For 8 crystals of space group Fm-3m that contain cobalt, EAM calculations in LAMMPS 22 Jul 2025 yield the density and lattice parameter a shown in the table.

```
crystal  density (g/cm³)  a (Å)
Fe3Co              8.136   5.70
Co3Pd              9.757   5.78
CoW3              16.678   6.24
FeCo6Pt           11.014   7.14
Co7Pt             11.003   7.16
CoCu3              8.486   5.80
CoNi6Pt           11.306   7.09
Fe7Co              7.974   7.21
```

These results do not tie the lattice parameter a to the density in any consistent way.